What follows is a table of 10 crystals that contain lead. The Debye temperature, elastic constant C44 and longitudinal speed of sound given for each were calculated in the unnamed code with PBEsol.

```
crystal    structure  elastic Debye temperature (K)  C44 (GPa)  longitudinal speed of sound (km/s)
Ba2ZrPbO6     P4/mmm                            446         71                                 5.8
ZnPbP2         I-42d                            277         45                                 4.3
CdPbTeSe         R3m                            184         26                                 3.3
PbTe       rock salt                            186         15                                 3.1
BaZr2PbO6      Fm-3m                            482         75                                 6.3
SrSn2PbO6     P4/mmm                            475         81                                 6.0
OsPb           P2_13                            160         24                                 3.3
CaTi2PbO6       P4mm                            414         42                                 5.2
BePbN2         I-42d                            447        110                                 5.4
Ca3La3Pb2       R-3m                            206         22                                 3.3
```

Crystals with a higher Debye temperature tend to have a higher longitudinal speed of sound as well, though the rule is not without exceptions. PbTe is an exception: its Debye temperature is higher than that of OsPb (186 K against 160 K), yet its longitudinal speed of sound is lower, 3.1 km/s against 3.3 km/s.